Calculated density of states near the Fermi level, change in volume per atom and distance to the site's neighbours for point defects in crystals that contain niobium

This entry covers 14 point defects in crystals that contain niobium. Their density of states near the Fermi level, change in volume per atom and distance to the site's neighbours come from PBEsol calculations run in the unnamed code.

```
crystal       crystal structure                      defect  DOS within 0.4 eV of the Fermi level (states/eV per atom)  change in volume (%)  mean distance to neighbours (Å)
Ba2Nb5O9                 P4/mmm  Ta-doped, cell of 32 atoms                                                       0.21                -0.086                           2.0711
Ta2Nb2AsP3                   Cm                      25% Mo                                                       0.28                -1.057                           2.5153
HfTiTa2Nb2C6               P3m1   W-doped, cell of 48 atoms                                                       0.33                -0.810                           2.2149
Nb3Mo13                   Pm-3m  Ti-doped, cell of 32 atoms                                                       0.55                 0.057                           2.7411
Nb6AlSiC4                 P-6m2  Cl-doped, cell of 48 atoms                                                       0.40                 2.020                           2.4499
NbB2                     P6/mmm   W-doped, cell of 54 atoms                                                       0.35                -0.308                           2.4195
Nb                          bcc                    3.12% Ba                                                       1.35                 1.827                           2.9335
Sr3NbAl2O9                P-3m1                    11.1% La                                                       0.31                -0.075                           2.6870
NbPt2Si3                 Pmc2_1  Ta-doped, cell of 24 atoms                                                       0.30                -0.042                           2.7110
Nb3Si                     Pm-3n  As-doped, cell of 32 atoms                                                       1.04                 0.209                           2.8472
TaNbSi2C4                  P3m1   B-doped, cell of 32 atoms                                                       0.34                -2.018                           1.7772
Ta6NbCu2Ru5                  Pm  Au-doped, cell of 28 atoms                                                       0.68                 0.636                           2.8801
TiTaNb2N4                  P3m1  Zr-doped, cell of 32 atoms                                                       0.32                 0.756                           2.2281
Ta4NbN5                   P-6m2                       20% C                                                       0.27                 1.081                           2.2135
```

Looking at the distance to the site's neighbours, B-doped TaNbSi2C4 is at the low end of the table with 1.7772 Å and Nb with 3.12% Ba at the high end with 2.9335 Å. As a rule, the density of states near the Fermi level and the distance to the site's neighbours go up together here, though not in every case. B-doped TaNbSi2C4 and Ta2Nb2AsP3 with 25% Mo go against this: B-doped TaNbSi2C4 has a density of states near the Fermi level of 0.34 states/eV per atom and Ta2Nb2AsP3 with 25% Mo one of 0.28 states/eV per atom, but the distance to the site's neighbours is 1.7772 Å for B-doped TaNbSi2C4 and 2.5153 Å for Ta2Nb2AsP3 with 25% Mo, so that of B-doped TaNbSi2C4 is smaller. Splitting the table helps here: 3 crystals contain carbon, with a mean distance to the site's neighbours of 2.1473 Å, against 2.5679 Å for the others.